We calculated the volume per atom and density of 20 crystals that contain aluminium using PBEsol as implemented in SIESTA 5.4.2, and the results are collected in the following table. The present calculations say nothing about whether all of these crystals can be made, and some have so far been described only on paper.

| crystal | structure | volume per atom (Å³) | density (g/cm³) |
|---|---|---|---|
| CaMg2Al2 | Cm | 24.0 | 2.0 |
| SrMg2Al2 | Cm | 25.4 | 2.5 |
| AlBPN | R3m | 11.6 | 3.0 |
| AlBN2 | Cm | 8.7 | 3.1 |
| Al7Ga | Fm-3m | 16.1 | 3.3 |
| Al4AsN3 | P-43m | 13.1 | 3.6 |
| Al2O3 | R-3c | 8.6 | 3.9 |
| AlBAsN | R3m | 12.5 | 4.2 |
| AlBAs2 | P-4m2 | 18.3 | 4.2 |
| Al2Se3 | Immm | 21.3 | 4.5 |
| Al7GaNi4 | R3m | 15.0 | 4.6 |
| AlBSbAs | Pmm2 | 20.9 | 4.6 |
| AlGaIn2As3P | Pmm2 | 25.0 | 4.8 |
| Al3Mo | I4/mmm | 14.9 | 4.9 |
| Ga3AlN4 | Cm | 11.3 | 5.4 |
| Zr8Al2C3N3 | P-3m1 | 14.5 | 6.2 |
| AlInO3 | cubic perovskite | 10.0 | 6.3 |
| TaAlO4 | Cmc2_1 | 11.8 | 6.4 |
| TiAl2WSn2 | Cc | 19.8 | 7.3 |
| LuAlO3 | Imma | 10.0 | 8.3 |

The density is highest for LuAlO3 (8.3 g/cm³) and lowest for CaMg2Al2 (2.0 g/cm³). The volume per atom does not follow the density in any evident way across this set. Density follows directly from the mean atomic mass and the volume per atom: dividing the former, in u, by the latter, in Å³, and multiplying by 1.6605 yields the density in g/cm³. For the 4 crystals that contain oxygen, the mean density amounts to 6.2 g/cm³, whereas the other crystals have a mean of 4.3 g/cm³.